### Films that contain cadmium: band gap, mean nearest-neighbour distance, ionisation energy and electron affinity

For 12 films that contain cadmium, the band gap, mean nearest-neighbour distance, ionisation energy and electron affinity were calculated in VASP at the PBEsol level and are listed in the table.

```
crystal	crystal structure	film	band gap (eV)	mean nearest-neighbour distance (Å)	ionisation energy (eV)	electron affinity (eV)
Cd2TeSe(11-20)	P3m1	4.4 Å	2.198	2.61	5.72	3.521
ZnCd2Te2Se(11-20)	P3m1	6.6 Å	1.499	2.60	5.35	3.852
V2Cd2O7(110)	C2/m	5.4 Å	2.570	1.80	7.33	4.763
MgZn3CdSe5(11-20)	R3m	8.2 Å	1.945	2.43	5.86	3.913
MgCd2Se3(100)	I-4m2	8.6 Å	1.718	2.56	5.91	4.188
CdPbTe2(11-20)	R-3m	8.8 Å	0.511	2.86	4.75	4.242
ZnCdTe2(11-20)	R3m	4.4 Å	2.158	2.61	5.40	3.245
MgZnCdO3(11-20)	P3m1	10.0 Å	1.121	1.97	5.64	4.521
ZnCdHgS3(11-20)	P3m1	6.0 Å	1.569	2.38	5.83	4.259
CdTe(110)	zinc blende	9.1 Å	1.428	2.77	5.29	3.858
CdHg2Te3(11-20)	P3m1	9.2 Å	0.827	2.77	5.02	4.191
Cd2SeS(10-10)	P6_3mc	7.3 Å	1.077	2.49	5.69	4.612
```

The ionisation energy mostly runs against the mean nearest-neighbour distance. A crystal whose mean nearest-neighbour distance is larger usually has a lower ionisation energy. Compare MgCd2Se3(100) and MgZnCdO3(11-20): the mean nearest-neighbour distance of MgCd2Se3(100) is larger (2.56 Å against 1.97 Å), while its ionisation energy of 5.91 eV is higher than the 5.64 eV of MgZnCdO3(11-20). At the two ends of the mean nearest-neighbour distance range are CdPbTe2(11-20), with 2.86 Å, and V2Cd2O7(110), with 1.80 Å.